Calculated volume per atom and density of crystals of four elements

Consider the following 8 crystals of four elements. Their volume per atom and density were calculated using VASP at the PBEsol level, and the results are given in the table. The mean atomic mass column is obtained from the formula alone, not from the computed results.

```
crystal,structure,volume per atom (Å³),mean atomic mass (u),density (g/cm³)
La6InCdC2,P4/mmm,27.50,108.5,6.549
Zn4Cd4Te5S3,P3m1,27.48,90.3,5.459
InCuPdBi,P3m1,20.10,123.4,10.196
NbRe2WP4,Pmm2,14.32,96.6,11.202
SrTiPb2O6,P4mm,14.02,64.6,7.652
MnAlInNi,P4/mmm,13.86,63.9,7.653
Ba2YCu3O8,P4/mmm,12.11,48.7,6.682
AgP2HO6,R32,7.94,26.7,5.580
```

Looking down the volume per atom column, the values run from 7.94 Å³ for AgP2HO6 up to 27.50 Å³ for La6InCdC2. Crystals with a larger volume per atom tend, on the whole, to have a higher mean atomic mass as well. Compare La6InCdC2 with InCuPdBi. The volume per atom of La6InCdC2 is larger (27.50 Å³ against 20.10 Å³), while its mean atomic mass is lower (108.5 u against 123.4 u). Taking the 3 crystals that contain oxygen on their own, we find a mean volume per atom of 11.36 Å³. For the remainder the mean is 20.65 Å³.